# Poisson's ratio, elastic constant C44, bulk modulus and shear modulus of crystals of two elements

The Poisson's ratio, elastic constant C44, bulk modulus and shear modulus of 7 crystals of two elements were computed at the PET-MAD-S 1.6 level with UPET 0.3.1. The table below collects the results.

```
crystal             Poisson's ratio  C44 (GPa)  bulk modulus (GPa)  shear modulus (GPa)
SrHg2 (P6/mmm)                 0.30      12.81                  32                14.97
LiMg (CsCl type)               0.26      27.32                  26                15.14
TaGe (I4_1md)                  0.23     132.75                 169               112.93
OsO3 (ReO3 type)               0.27      82.86                 239               129.33
Nb3S4 (P6_3/m)                 0.24      64.26                  85                52.56
CuBr (zinc blende)             0.40      17.29                  53                11.07
ZnPd (CsCl type)               0.41      80.72                 133                26.23
```

As a tendency, the elastic constant C44 was higher for crystals with a higher shear modulus. SrHg2 was an exception when compared with CuBr. Its shear modulus was higher, 14.97 GPa against 11.07 GPa, and yet its elastic constant C44 was lower, 12.81 GPa against 17.29 GPa. The calculated elastic constant C44 was highest for TaGe (132.75 GPa) and lowest for SrHg2 (12.81 GPa).